# Band gap and electron affinity in films that contain chlorine

Below are 8 films that contain chlorine. For each, the table gives band gap and electron affinity, calculated with PBE+D3(BJ) in SIESTA.

| crystal | crystal structure | film | band gap (eV) | electron affinity (eV) |
|---|---|---|---|---|
| Rb2KCl3(110) | – | 8 Å, Rb at the surface | 4.692 | 0.323 |
| LiCl(001) | rock salt | 10.1 Å | 6.498 | 0.487 |
| K3BrCl2(001) | Immm | 13.8 Å | 4.529 | 0.729 |
| Ag2BrCl(11-20) | R-3m | 3.9 Å | 1.895 | 4.193 |
| KNa2Cl3(110) | – | 8 Å, Na at the surface | 3.507 | 2.339 |
| CsGeBr2Cl(010) | Cm | 12.0 Å | 2.199 | 3.558 |
| KCl(110) | – | 8 Å, K at the surface | 4.542 | 0.738 |
| RbLaCl4(11-20) | R-3m | 7.6 Å | 3.787 | 2.800 |

- LiCl(001) has the largest band gap in the table, at 6.498 eV. Ag2BrCl(11-20) has the smallest band gap, at 1.895 eV.
- Band gap and electron affinity tend to move in opposite directions. Where the band gap is larger, the electron affinity is mostly smaller.
- One exception is LiCl(001) compared with Rb2KCl3(110). The band gap of LiCl(001) is larger (6.498 eV against 4.692 eV). Its electron affinity, 0.487 eV, is still larger than the 0.323 eV of Rb2KCl3(110).
- Split the table in two. The 3 crystals that contain bromine average 2.874 eV in band gap, the others 4.605 eV.